# Computed elastic constant C44 and lattice parameter a for a set of crystals of space group P-43m

The table below gives the elastic constant C44 and lattice parameter a of 8 crystals of space group P-43m, as calculated with PET-OMat-S+D3(BJ) in UPET.

```json
[
  {"crystal": "Al4As3P", "C44 (GPa)": 53.75, "a (Å)": 5.613},
  {"crystal": "Zn4TeSe3", "C44 (GPa)": 36.38, "a (Å)": 5.771},
  {"crystal": "Zn4Te3Se", "C44 (GPa)": 30.13, "a (Å)": 5.984},
  {"crystal": "In4SbP3", "C44 (GPa)": 36.06, "a (Å)": 6.058},
  {"crystal": "SnI4", "C44 (GPa)": 5.07, "a (Å)": 6.083},
  {"crystal": "Mg3PbSe4", "C44 (GPa)": 1.35, "a (Å)": 6.143},
  {"crystal": "Ga3InSb4", "C44 (GPa)": 32.84, "a (Å)": 6.235},
  {"crystal": "Mg4Te3Se", "C44 (GPa)": 15.66, "a (Å)": 6.288}
]
```

Of the crystals in the table, Al4As3P has the highest elastic constant C44, at 53.75 GPa, and Mg3PbSe4 the lowest, at 1.35 GPa. In general, a larger lattice parameter a is accompanied by a lower elastic constant C44, though the relation is not strict.

Compare Ga3InSb4 and SnI4: the lattice parameter a is larger for Ga3InSb4 (6.235 Å against 6.083 Å), whereas the elastic constant C44 of Ga3InSb4 is higher (32.84 GPa against 5.07 GPa). This does not follow the tendency. In4SbP3 and SnI4 have nearly the same lattice parameter a (6.058 Å and 6.083 Å) but clearly different values of elastic constant C44 (36.06 GPa and 5.07 GPa).